We report here the maximum zone-centre phonon frequency without LO shift and Debye temperature of 12 crystals that contain germanium, each calculated with PET-MAD-S 1.6 in UPET 0.3.1.

```
crystal      structure  max. phonon at Γ, no LO shift (cm⁻¹)  elastic Debye temperature (K)
Ge5C7               Cm                                  1123                          464.1
W3GeO8            Pmmm                                   817                          574.6
MgGeO3            R-3c                                   807                          577.9
GeSn6C5             R3                                   597                          399.1
Si4Ge5Sn2C          Cm                                   565                          363.3
Si5Ge2Pb5         Pmm2                                   412                          201.0
Si4Ge7Sn3          R3m                                   400                          311.8
Ti4Si3Ge          P2/m                                   395                          390.2
HfSiGe            Fdd2                                   315                          385.8
K2Ge2SbP          P3m1                                   299                          245.4
Ge7Pb3              Cm                                   260                          203.6
PtGe4Te3Se2         Cm                                   180                          152.4
```

A higher Debye temperature is, for most entries, accompanied by a higher maximum zone-centre phonon frequency without LO shift. For HfSiGe and Si5Ge2Pb5, the trend does not hold: the Debye temperature is 385.8 K for HfSiGe and 201.0 K for Si5Ge2Pb5, whereas the maximum zone-centre phonon frequency without LO shift is 315 cm⁻¹ and 412 cm⁻¹, respectively, so the maximum zone-centre phonon frequency without LO shift of HfSiGe is lower.